# Computed values of bulk modulus, shear modulus, lattice parameter a and elastic constant C13 for crystals of space group P-6m2

Listed below are 6 crystals of space group P-6m2 with their bulk modulus, shear modulus, lattice parameter a and elastic constant C13. The values were calculated in Quantum ESPRESSO at the LDA level.

```
crystal	bulk modulus (GPa)	shear modulus (GPa)	a (Å)	C13 (GPa)
MoTeSe	51	39	3.3605	14.89
AlBAsN	81	46	3.2329	7.07
B2PN	98	50	2.8950	4.51
BN	144	98	2.4912	0.60
HfTiN2	298	169	3.0066	144.87
ZrHfN2	290	176	3.1219	147.96
```

The bulk modulus ranged from 51 GPa for MoTeSe to 298 GPa for HfTiN2. Where the bulk modulus was higher, the shear modulus was usually higher too. The tendency did not hold for HfTiN2 and ZrHfN2. HfTiN2 had a bulk modulus of 298 GPa and a shear modulus of 169 GPa, while ZrHfN2 had 290 GPa and 176 GPa, so the higher bulk modulus came with the lower shear modulus. Of the crystals in the table, 3 contain boron. Their bulk modulus averaged 108 GPa, whereas the others averaged 213 GPa.